The following table summarizes the electron affinity, band gap and ionisation energy calculated for 6 films that contain zinc, where every calculation used PBEsol in CP2K. The geometries were taken from earlier relaxations performed with HSE06.

```
crystal,crystal structure,film,electron affinity (eV),band gap (eV),ionisation energy (eV)
MgZn2P2(11-20),P-3m1,9.8 Å,4.27,0.507,4.78
Sr2ZnBiP(010),P2_1/m,6.7 Å,3.19,0.690,3.89
ZnCd4Te4Se(100),I-4m2,6.7 Å,3.90,1.296,5.20
SrZnO2(010),Pnma,6.6 Å,3.27,1.771,5.04
ZnAl4As4Se(11-20),R3m,4.0 Å,3.56,1.992,5.55
TaZn2N3(100),Cmc2_1,4.9 Å,3.46,2.006,5.47
```

In general, a higher ionisation energy goes along with a larger band gap in this set. This trend does not hold for every pair, however. Of MgZn2P2(11-20) and Sr2ZnBiP(010), MgZn2P2(11-20) has the higher ionisation energy (4.78 eV against 3.89 eV), yet its band gap (0.507 eV) is smaller than that of Sr2ZnBiP(010) (0.690 eV).